### The band gaps of crystals that contain strontium

We computed the band gaps of 12 crystals that contain strontium at the HSE06 level in the unnamed plane-wave code, and the table gathers the values. We used structures that had previously been relaxed with PBEsol. We include the mean atomic mass for reference. It is obtained from the formula, not computed.

| crystal | mean atomic mass (u) | band gap (eV) |
|---|---|---|
| SrZrTi2O6 (P4/mmm) | 37.06 | 0.000 |
| Sr3ZrRuO7 (I4mm) | 47.26 | 0.000 |
| Sr2MoO4 (I4/mmm) | 47.88 | 0.000 |
| BaSrO4 (I422) | 48.16 | 4.093 |
| Sr3TeO6 (R-3) | 48.65 | 5.112 |
| Sr2ZrHfO6 (I4/m) | 54.09 | 5.513 |
| BaSrHfTiO6 (P4/mmm) | 54.73 | 3.945 |
| Sr2HfRuO6 (I4/m) | 55.08 | 0.000 |
| BaSrZrHfO6 (P4_2/m) | 59.07 | 5.204 |
| Sr2HfPbO6 (Fm-3m) | 65.69 | 4.283 |
| Sr6TeCN2 (P4/mmm) | 69.33 | 0.621 |
| SrGaSb (R3) | 93.03 | 0.000 |

Comparing the mean atomic mass with the band gap, no clear trend emerges across these crystals. Splitting the table, we find a mean band gap of 4.414 eV for the 3 crystals that contain barium and of 1.725 eV for all others.